# Table of effective electron mass and band gap for crystals of space group P4/mmm

This table gives the effective electron mass and band gap of 11 crystals of space group P4/mmm as calculated with LDA in GPAW. Before these calculations, the crystal structures had been relaxed with PBEsol. The mean atomic mass in the table is not a calculated result but follows directly from the formula.

| crystal | electron mass (mₑ) | band gap (eV) | mean atomic mass (u) |
|---|---|---|---|
| K2PdBr4 | 0.704 | 1.079 | 72 |
| BaSn2PbO6 | 0.222 | 1.050 | 68 |
| Ba2ZrHfO6 | 0.469 | 3.206 | 64 |
| K2PdCl4 | 0.930 | 1.438 | 47 |
| KYSn2O6 | 0.223 | 1.451 | 46 |
| KLaZr2O6 | 0.566 | 2.976 | 46 |
| SrZnF4 | 0.470 | 3.815 | 38 |
| CsRbMg2F6 | 0.441 | 6.862 | 38 |
| Sr2MgZnF8 | 0.590 | 4.204 | 35 |
| SrMgF4 | 0.510 | 5.536 | 31 |
| RbNaMg2F6 | 0.516 | 6.356 | 27 |

In the effective electron mass column, the top value is found for K2PdCl4 and the bottom value for BaSn2PbO6, 0.930 mₑ and 0.222 mₑ respectively. Between the band gap and the effective electron mass, no consistent trend can be seen here. With a band gap of 1.438 eV for K2PdCl4 and 1.451 eV for KYSn2O6, the two crystals are almost alike in this respect, yet their effective electron mass differs markedly, 0.930 mₑ compared with 0.223 mₑ. The band gaps here were obtained with LDA, which usually gives smaller values than measurement.